### Crystals that contain indium: minimum optical phonon frequency, maximum zone-centre phonon frequency without LO shift and volume per atom

In the table, 6 crystals that contain indium are given with their minimum optical phonon frequency, maximum zone-centre phonon frequency without LO shift and volume per atom, which were obtained from optB88-vdW calculations in VASP 6.6.1. Mean atomic masses are taken from the formulas and are not results of the calculations.

| crystal | structure | min. optical phonon at Γ (cm⁻¹) | max. phonon at Γ, no LO shift (cm⁻¹) | mean atomic mass (u) | volume per atom (Å³) |
|---|---|---|---|---|---|
| Ga2InSbAs2 | P3m1 | 37.9 | 239 | 87.64 | 27.654 |
| InMo3 | P4/mmm | 110.4 | 258 | 100.67 | 17.241 |
| In2AsP | P-4m2 | 53.4 | 279 | 83.88 | 27.904 |
| ScInN2 | R-3m | 129.0 | 572 | 46.95 | 12.197 |
| Y3InC | Pm-3m | 96.8 | 315 | 78.71 | 23.574 |
| Ta3In | P4/mmm | 104.4 | 176 | 164.42 | 18.972 |

The maximum zone-centre phonon frequency without LO shift of ScInN2, 572 cm⁻¹, is the highest value in the table. At the other end, 176 cm⁻¹ is obtained for Ta3In. In general, the mean atomic mass is lower where the maximum zone-centre phonon frequency without LO shift is higher. An exception is found for InMo3 and Ga2InSbAs2: the maximum zone-centre phonon frequency without LO shift of InMo3 is higher (258 cm⁻¹ against 239 cm⁻¹), yet its mean atomic mass is higher (100.67 u against 87.64 u).